# The defect formation energy and maximum shift of a host atom of carbon interstitials

The following table contains the defect formation energy and maximum shift of a host atom of 8 carbon interstitials. None of the values are measured. They were obtained from calculations with PBEsol in Quantum ESPRESSO 7.5.

| crystal | crystal structure | defect | defect formation energy (eV) | max. shift of a host atom (Å) |
|---|---|---|---|---|
| MnNi3 | Cu3Au type | C interstitial, cell of 33 atoms | 0.32 | 0.1 |
| VSiC2 | P3m1 | C interstitial, cell of 33 atoms | 1.47 | 0.4 |
| Ba | bcc | C interstitial, cell of 33 atoms | 2.09 | 0.5 |
| Ir | fcc | C interstitial, cell of 28 atoms | 2.67 | 0.1 |
| CrAuS2 | R-3m | C interstitial, cell of 33 atoms | 3.42 | 1.0 |
| MoB2 | P6/mmm | C interstitial, cell of 25 atoms | 4.85 | 0.4 |
| TiO2 | P4_2/mnm | C interstitial, cell of 25 atoms | 4.94 | 1.4 |
| NbMo2CN2 | P-6m2 | C interstitial, cell of 25 atoms | 5.69 | 0.7 |

Crystals with a larger maximum shift of a host atom tend to have a higher defect formation energy as well, although the relation is not strict. A case that does not fit is that of the C interstitial in VSiC2 and the C interstitial in Ir. The maximum shift of a host atom is 0.4 Å for the C interstitial in VSiC2 and 0.1 Å for the C interstitial in Ir, and the defect formation energy is 1.47 eV and 2.67 eV, so the crystal with the larger maximum shift of a host atom here has the lower defect formation energy.